We calculated the effective hole mass, effective electron mass and band gap of 16 crystals of three elements with PBEsol. The runs were done in VASP. The table below collects the results.

| crystal | structure | hole mass (mₑ) | electron mass (mₑ) | band gap (eV) |
|---|---|---|---|---|
| Al3BP4 | Amm2 | 0.3 | 0.50 | 0.791 |
| Ca2SiO4 | Pnma | 3.6 | 0.54 | 4.225 |
| CaSb2O6 | P-31m | 3.2 | 0.39 | 2.814 |
| Rb2CdI4 | I4/mmm | 1.4 | 0.45 | 1.618 |
| ZrWO5 | Pmn2_1 | 2.7 | 0.68 | 1.034 |
| Au2GeO2 | C2/c | 0.3 | 0.74 | 0.795 |
| Ti3GeO8 | Pmmm | 2.0 | 0.61 | 1.386 |
| Si3GeO8 | Pmmm | 1.3 | 0.42 | 3.892 |
| Ba3Zr2S7 | I4/mmm | 0.8 | 0.23 | 0.367 |
| MgCd4Te5 | I-4m2 | 0.2 | 0.08 | 0.934 |
| WSeO6 | R-3 | 2.2 | 1.00 | 1.389 |
| MgNb2O6 | P2_1/c | 3.3 | 2.66 | 3.156 |
| ZnSiP2 | I-42d | 0.3 | 0.34 | 1.167 |
| ZrTiO4 | I-4m2 | 2.6 | 0.73 | 2.227 |
| Ga5In2P7 | R3m | 0.2 | 0.10 | 0.939 |
| Na3AsSe4 | I-43m | 0.7 | 0.44 | 0.381 |

For the 9 crystals that contain oxygen, the effective hole mass averages 2.4 mₑ. For the others, it averages 0.6 mₑ. Crystals with a larger effective hole mass tend to have a larger band gap. The trend is not strict. ZrWO5 and Si3GeO8 form an exception. ZrWO5 leads in effective hole mass, with 2.7 mₑ against 1.3 mₑ. Its band gap is smaller nonetheless, with 1.034 eV against 3.892 eV.